## Debye temperature and longitudinal speed of sound of crystals that contain hafnium

Below you find the Debye temperature and longitudinal speed of sound of 8 crystals that contain hafnium. None of these values were measured. They were calculated with PET-MAD-S 1.6 in UPET 0.3.1. The mean atomic mass was not computed by the program. It is simply worked out from the formula.

| crystal | structure | mean atomic mass (u) | elastic Debye temperature (K) | longitudinal speed of sound (km/s) |
|---|---|---|---|---|
| HfTiPt2S8 | C2/m | 72.7 | 241 | 3.562 |
| HfTaIr6 | Fm-3m | 189.1 | 405 | 4.986 |
| Hf4CN2 | I4/mmm | 107.7 | 460 | 5.413 |
| Hf2Ta3C5 | R-3m | 96.0 | 490 | 5.746 |
| ZrHf2TiN4 | I-4m2 | 69.0 | 537 | 6.326 |
| ZrHfSi2C4 | Cm | 46.7 | 450 | 6.462 |
| Hf3Ti2NbC6 | C2/m | 66.3 | 629 | 7.016 |
| ZrHfNb2N4 | Pmm2 | 63.9 | 636 | 7.090 |

Now compare the longitudinal speed of sound with the Debye temperature. Crystals with a higher longitudinal speed of sound mostly have a higher Debye temperature as well. This is a tendency, not a strict rule. Here is one exception. The longitudinal speed of sound of ZrHfSi2C4 is 6.462 km/s, and that of Hf2Ta3C5 is 5.746 km/s. So ZrHfSi2C4 has the higher longitudinal speed of sound. But the Debye temperature of ZrHfSi2C4 is lower: 450 K, compared with 490 K for Hf2Ta3C5. The longitudinal speed of sound is highest for ZrHfNb2N4. Its value is 7.090 km/s. The longitudinal speed of sound is lowest for HfTiPt2S8. Its value is 3.562 km/s. A calculation does not prove that a crystal can be made. Some of these crystals exist only on paper.